## Values of net spin moment per atom, density and volume per atom for crystals of space group P-4m2

Below are 10 crystals of space group P-4m2. Their net spin moment per atom, density and volume per atom come from calculations with PBEsol, run in the unnamed code.

| crystal | net moment per atom (μB) | density (g/cm³) | volume per atom (Å³) |
|---|---|---|---|
| ZnCoO2 | 0.0 | 5.68 | 11.42 |
| ZnCuO2 | 0.2 | 5.83 | 11.46 |
| ZnFeTe2 | 0.0 | 5.88 | 26.57 |
| La2MnFeSi2 | 0.3 | 6.33 | 19.44 |
| Fe3C2F | 0.5 | 6.77 | 8.60 |
| Gd2O3 | 2.8 | 7.57 | 15.89 |
| TiTaO4 | 0.1 | 8.07 | 10.05 |
| TaVO4 | 0.3 | 8.36 | 9.79 |
| MnCo4Ni3 | 1.4 | 9.17 | 10.57 |
| Gd2MnCoPb2 | 3.1 | 10.30 | 22.63 |

- For the density, the two ends of the range are Gd2MnCoPb2 and ZnCoO2. Gd2MnCoPb2 sits at the top with 10.30 g/cm³, and ZnCoO2 sits at the bottom with 5.68 g/cm³.
- Most crystals with a larger net spin moment per atom also have a higher density. This is a tendency, not a strict rule.
- La2MnFeSi2 and TiTaO4 go against this tendency. La2MnFeSi2 has the larger net spin moment per atom of the two (0.3 μB and 0.1 μB), but its density of 6.33 g/cm³ is lower than that of TiTaO4, which is 8.07 g/cm³.